Computed band gap and effective electron mass of crystals of space group R-3c that contain oxygen

The band gap and effective electron mass given here for 9 crystals of space group R-3c that contain oxygen were obtained by calculation, using r2SCAN as implemented in VASP 6.6.1. The crystal structures had been relaxed with PBE before these calculations were made. The column with the mean atomic mass is derived from the formula of each crystal rather than calculated.

| crystal | band gap (eV) | mean atomic mass (u) | electron mass (mₑ) |
|---|---|---|---|
| Y2O3 | 5.1 | 45.2 | 0.522 |
| GaBiO3 | 2.7 | 65.3 | 0.453 |
| GaInO3 | 1.8 | 46.5 | 0.183 |
| YGaO3 | 4.4 | 41.3 | 0.508 |
| Al2O3 | 6.8 | 20.4 | 0.382 |
| LaGaO3 | 4.1 | 51.3 | 0.482 |
| LuYO3 | 4.3 | 62.4 | 0.488 |
| ScInO3 | 2.4 | 41.6 | 0.362 |
| AlInO3 | 2.6 | 38.0 | 0.293 |

The band gap and the effective electron mass tend to go together in this table: a larger band gap usually comes with a larger effective electron mass. Not every pair follows the trend. Al2O3, whose band gap is larger than that of LuYO3 (6.8 eV versus 4.3 eV), has an effective electron mass of 0.382 mₑ, which is smaller than the 0.488 mₑ found for LuYO3. Y2O3 has the largest effective electron mass in this set, 0.522 mₑ, while GaInO3 has the smallest, 0.183 mₑ.